## Crystals that contain aluminium: Debye temperature, bulk modulus, elastic constant C11 and shear modulus

The table lists Debye temperature, bulk modulus, elastic constant C11 and shear modulus for 9 crystals that contain aluminium, calculated with PET-OMAD-S+D3(BJ) in UPET.

| crystal | structure | elastic Debye temperature (K) | bulk modulus (GPa) | C11 (GPa) | shear modulus (GPa) |
|---|---|---|---|---|---|
| AlGaIn4As6 | P3m1 | 253 | 62.89 | 100 | 27.2 |
| AlSb | wurtzite | 273 | 54.57 | 95 | 27.5 |
| Al2SbAs | P-4m2 | 317 | 62.39 | 111 | 32.5 |
| Al3In5P4N4 | P3m1 | 343 | 101.02 | 141 | 34.9 |
| AlGa2As3 | I-4m2 | 325 | 70.11 | 128 | 37.0 |
| AlGaInN3 | P3m1 | 539 | 170.48 | 280 | 80.1 |
| AlN | zinc blende | 899 | 201.28 | 289 | 115.4 |
| YScAlN3 | P3m1 | 749 | 202.36 | 378 | 130.4 |
| Sc6AlN7 | R-3m | 925 | 222.99 | 457 | 169.7 |

Debye temperature ranges from 253 K for AlGaIn4As6 to 925 K for Sc6AlN7. A higher elastic constant C11 tends to go with a higher Debye temperature. Against this tendency, the elastic constant C11 of AlGaIn4As6 exceeds that of AlSb (100 GPa against 95 GPa), while its Debye temperature is lower: 253 K against 273 K. The 5 crystals that contain nitrogen have a mean Debye temperature of 691 K. The others average 292 K.